## Outward shift of the neighbours, defect formation energy and maximum shift of a host atom of point defects in crystals that contain zinc: calculated values

For 11 point defects in crystals that contain zinc, I calculated the outward shift of the neighbours, defect formation energy and maximum shift of a host atom with SevenNet-l3i5+D3(BJ) in SevenNet. The results are in the table below.

| crystal | crystal structure | defect | mean outward shift of neighbours (Å) | defect formation energy (eV) | max. shift of a host atom (Å) |
|---|---|---|---|---|---|
| Mg2ZnCdO4 | P4/mmm | Mg-on-Cd antisite, cell of 32 atoms | -0.12 | -4.60 | 0.12 |
| MgZn2O3 | P3m1 | Mg-on-Zn antisite (site 3 of 4), cell of 36 atoms | -0.02 | -2.52 | 0.02 |
| Zn3CdO4 | P3m1 | Zn-on-Cd antisite, cell of 32 atoms | -0.17 | -1.07 | 0.24 |
| ZnIn2S4 | R3m | S vacancy (next to 3 In), cell of 27 atoms | -0.44 | 1.39 | 0.45 |
| ZnSiN2 | R3m | N vacancy (next to 1 Si), cell of 27 atoms | -0.08 | 1.60 | 0.26 |
| Zn4Hg2SeS5 | R3m | Hg vacancy (next to 3 S and 1 Se), cell of 35 atoms | -0.37 | 1.77 | 0.40 |
| Zn6Te3Se2S | Pm | Se vacancy (site 1 of 2), cell of 23 atoms | -0.12 | 3.50 | 0.97 |
| ZnH2O2 | – | O vacancy, sheet, cell of 34 atoms | -1.10 | 3.57 | 1.10 |
| Zn5CdS6 | P3m1 | S vacancy (site 1 of 6), cell of 35 atoms | -0.13 | 4.20 | 0.79 |
| Ti3Zn2O8 | R-3m | Zn-on-Ti antisite, cell of 26 atoms | 0.08 | 8.01 | 0.17 |
| MgZnO2 | P-4m2 | Mg vacancy, cell of 31 atoms | 0.17 | 8.25 | 0.18 |

The largest maximum shift of a host atom belongs to the O vacancy in ZnH2O2 (1.10 Å), and the smallest maximum shift of a host atom to the Mg-on-Zn antisite in MgZn2O3 (0.02 Å). There is a general tendency for the maximum shift of a host atom to be smaller where the outward shift of the neighbours is larger. An exception can be seen in the Se vacancy in Zn6Te3Se2S, whose outward shift of the neighbours (-0.12 Å) is larger than that of the Hg vacancy in Zn4Hg2SeS5 (-0.37 Å), while its maximum shift of a host atom (0.97 Å) is larger than that of the Hg vacancy in Zn4Hg2SeS5 (0.40 Å). The defects in question are neutral. In computing their energies, atoms are taken to be exchanged with the pure elements.